For this report, the defect formation energy and maximum gap near the Fermi level of 13 lithium interstitials in crystals that contain oxygen were calculated with r2SCAN using the unnamed plane-wave code, and the results are collected in the following table.

| crystal | crystal structure | defect | defect formation energy (eV) | max. gap near the Fermi level (eV) |
|---|---|---|---|---|
| Al3GaO6 | R3 | Li interstitial, cell of 41 atoms | 2.759 | 5.149 |
| SiO2 | P6_322 | Li interstitial, cell of 37 atoms | 1.849 | 5.849 |
| ZrHfGe2O8 | I-4 | Li interstitial, cell of 25 atoms | 1.696 | 4.776 |
| HfO2 | P2_1/c | Li interstitial, cell of 25 atoms | 1.552 | 4.449 |
| ThHf2O6 | P-31m | Li interstitial, cell of 28 atoms | 0.913 | 5.092 |
| MgZnO2 | Cmmm | Li interstitial, cell of 33 atoms | 0.459 | 2.499 |
| Si2GeO6 | C2 | Li interstitial, cell of 37 atoms | 0.322 | 3.795 |
| Mg2Zn5O7 | R3m | Li interstitial, cell of 43 atoms | -0.150 | 1.117 |
| Zn5CdO6 | P3m1 | Li interstitial, cell of 37 atoms | -0.287 | 0.217 |
| MnNiHO3 | Cmc2_1 | Li interstitial, cell of 25 atoms | -0.304 | 1.170 |
| SrSb2O6 | P-31m | Li interstitial, cell of 28 atoms | -0.371 | 3.655 |
| SnO2 | P4_2/mnm | Li interstitial, cell of 25 atoms | -0.460 | 1.828 |
| SrZrTeO6 | P312 | Li interstitial, cell of 28 atoms | -1.229 | 3.186 |

The defect formation energy ranges from -1.229 eV for the Li interstitial in SrZrTeO6, which has the lowest defect formation energy, up to 2.759 eV for the Li interstitial in Al3GaO6, which has the highest defect formation energy. There is a tendency in the table for a higher defect formation energy to go together with a larger maximum gap near the Fermi level, even if not every crystal fits it. The Li interstitial in Mg2Zn5O7 does not follow this trend, however: its defect formation energy is higher than that of the Li interstitial in SrZrTeO6 (-0.150 eV against -1.229 eV), yet its maximum gap near the Fermi level, 1.117 eV, is smaller than the 3.186 eV of the Li interstitial in SrZrTeO6. The crystals the Li interstitial in Zn5CdO6 and the Li interstitial in SnO2 break the pattern as well, since the Li interstitial in Zn5CdO6 combines the higher defect formation energy of the two (-0.287 eV vs. -0.460 eV) with a smaller maximum gap near the Fermi level (0.217 eV vs. 1.828 eV). Among the 3 crystals that contain hafnium, the defect formation energy averages 1.387 eV, whereas the other crystals average 0.259 eV.

Here the defects are neutral, with energies calculated for the exchange of atoms with the pure elements.